Change in volume per atom, maximum atomic spin moment and maximum gap near the Fermi level of point defects in crystals that contain silicon

The change in volume per atom, maximum atomic spin moment and maximum gap near the Fermi level of 9 point defects in crystals that contain silicon are listed in the table below. All values were calculated at the PBE level with VASP 6.6.1.

| crystal | crystal structure | defect | change in volume (%) | max. spin moment of an atom (μB) | max. gap near the Fermi level (eV) |
|---|---|---|---|---|---|
| MnSiO4 | Cmmm | Fe-doped, cell of 36 atoms | −0.287 | 2.60 | 0.228 |
| Ti2Pt2SiGe | R3m | V-doped, −0.8% biaxial strain in the (0001) plane, cell of 24 atoms | −0.233 | 1.13 | 0.541 |
| SnSiO4 | Cmmm | 3.12% N, +3% biaxial strain in the (010) plane | 0.192 | 0.58 | 1.091 |
| Zr2TiSiO8 | I-4m2 | Sb-doped, cell of 48 atoms | 1.502 | 0.20 | 2.193 |
| Si3GeO8 | C2 | 6.25% N | 0.935 | 0.56 | 3.181 |
| Si2N2O | Cmc2_1 | C-doped, cell of 30 atoms | 1.463 | 0.37 | 3.486 |
| SiO2 | P3_221 | N-doped, cell of 27 atoms | 0.669 | 0.54 | 3.951 |
| HfSiO4 | F-43m | In-doped, cell of 24 atoms | 8.476 | 0.08 | 4.213 |
| Si2GeO6 | C2 | 12.5% Al | 2.076 | 0.17 | 4.308 |

The change in volume per atom ranges from −0.287 % for Fe-doped MnSiO4 to 8.476 % for In-doped HfSiO4. In most cases, the maximum atomic spin moment is smaller where the change in volume per atom is larger. This tendency does not hold for Si3GeO8 with 6.25% N and N-doped SiO2. Although Si3GeO8 with 6.25% N has the larger change in volume per atom of the two (0.935 % against 0.669 %), its maximum atomic spin moment, 0.56 μB, is larger than that of N-doped SiO2, 0.54 μB.